### Volume per atom and net spin moment per atom of crystals that contain lithium

For 19 crystals that contain lithium the volume per atom and net spin moment per atom were computed with PBE+U, using VASP, and the results are listed below.

| crystal | structure | volume per atom (Å³) | net moment per atom (μB) |
|---|---|---|---|
| LiFeNO4 | P2_12_12_1 | 9.7 | 0.00 |
| Li2Cr4O7 | C2/c | 11.1 | 0.00 |
| Cs2LiVO4 | Cmc2_1 | 20.0 | 0.00 |
| LiNiPO4 | Pnma | 10.1 | 0.00 |
| Li2Ni2Ge2O7 | Ama2 | 13.3 | 0.00 |
| LiCoOsO4 | P4_122 | 11.0 | 0.00 |
| Li2CrI6O18 | P3 | 14.9 | 0.07 |
| Li3VRuO5 | P-1 | 9.2 | 0.10 |
| LiNiSnO4 | Imma | 11.4 | 0.14 |
| Li3CrP2O8 | C2/m | 9.9 | 0.21 |
| LiVHgF6 | P-31c | 13.4 | 0.22 |
| Li3Cr2AgF12 | P-3 | 12.2 | 0.22 |
| Li3CrB2O6 | P2_1/c | 9.3 | 0.25 |
| Li2CrAgF6 | P2_1/c | 12.3 | 0.30 |
| Li5FeNi4O10 | R-3m | 8.8 | 0.45 |
| Li2MnSi2O6 | C2/c | 12.4 | 0.46 |
| LiMnOF3 | P2_1 | 11.4 | 0.50 |
| Li2Y2Mn3O10 | I4/mmm | 10.7 | 0.53 |
| LiFeBO3 | Cc | 10.1 | 0.67 |

The 3 crystals that contain manganese have a mean net spin moment per atom of 0.50 μB, while the rest average 0.16 μB. For these crystals, knowing the net spin moment per atom does not help much in guessing the volume per atom.